Calculated bulk modulus, Young's modulus and volume per atom for crystals of four elements

We report the bulk modulus, Young's modulus and volume per atom of 13 crystals of four elements. All values were computed with PET-MAD-S 1.6+D3(BJ) in UPET 0.3.1.

```
crystal               bulk modulus (GPa)  Young's modulus (GPa)  volume per atom (Å³)
W3MoS2O6 (Cm)                     113.69                 137.62                 13.28
AlCuSeS (Cc)                       77.99                  82.11                 19.55
TiPtSe2S2 (Cm)                     41.05                  59.81                 20.38
AlGaIn2Sb4 (I-42m)                 46.79                  59.37                 31.49
ZnIn4CdSe8 (C2)                    34.25                  46.05                 27.65
Mg4Te2SeS (Pmm2)                   44.64                  43.87                 28.27
Ga12Te9SeS2 (P31m)                 27.84                  43.75                 28.23
Cd4Te2SeS (Pmm2)                   46.35                  37.12                 30.44
MgAg2GeTe4 (Ama2)                  43.86                  33.07                 31.35
MoSiN2F4 (Amm2)                    24.90                  29.21                 14.19
Cs2Pb2BrCl5 (I4/mmm)               24.54                  26.52                 36.77
K2Ca2BrCl5 (Cmmm)                  25.19                  19.10                 31.22
ZrHfBr4Cl4 (P2)                    11.96                  18.34                 29.95
```

The Young's modulus reaches its maximum of 137.62 GPa for W3MoS2O6. Its minimum, 18.34 GPa, belongs to ZrHfBr4Cl4. We observe a positive trend between the bulk modulus and the Young's modulus. Exceptions may occur. Cd4Te2SeS and TiPtSe2S2 form an exception. Cd4Te2SeS leads in bulk modulus, with 46.35 GPa against 41.05 GPa. Its Young's modulus is lower nonetheless, with 37.12 GPa against 59.81 GPa. We separate the 3 crystals that contain chlorine from the rest. Their mean Young's modulus is 21.32 GPa, against 57.20 GPa for the others.